Calculated refractive index, elastic constant C11 and elastic constant C33 for crystals that contain potassium

The 10 crystals that contain potassium in the table come with their refractive index, elastic constant C11 and elastic constant C33. These are PBEsol results from VASP.

```
crystal    structure  long-wavelength refractive index  C11 (GPa)  C33 (GPa)
KGaSe2         I-42d                               2.4      63.28       22.3
KNbO3            R3m                               2.4     240.99      240.0
KLiTe       P6_3/mmc                               2.1      48.67       21.6
KHgAs3O6          R3                               2.1      39.62       57.4
K2AgI3         P-3m1                               2.0      22.74       28.8
KNaSe         P4/nmm                               1.9      35.19       38.0
KNa2AuO2        I4mm                               1.8      73.58       52.9
KNa2CuO2        I4mm                               1.8      76.35       51.4
K3Mo2ClO7   P6_3/mmc                               1.7      36.07       83.8
Rb2KTaO8       I-42m                               1.7      78.36       41.0
```

Knowing the refractive index tells little about the elastic constant C33 here. Among the entries, 3 contain sodium. Their refractive index averages 1.8, while the other crystals average 2.1.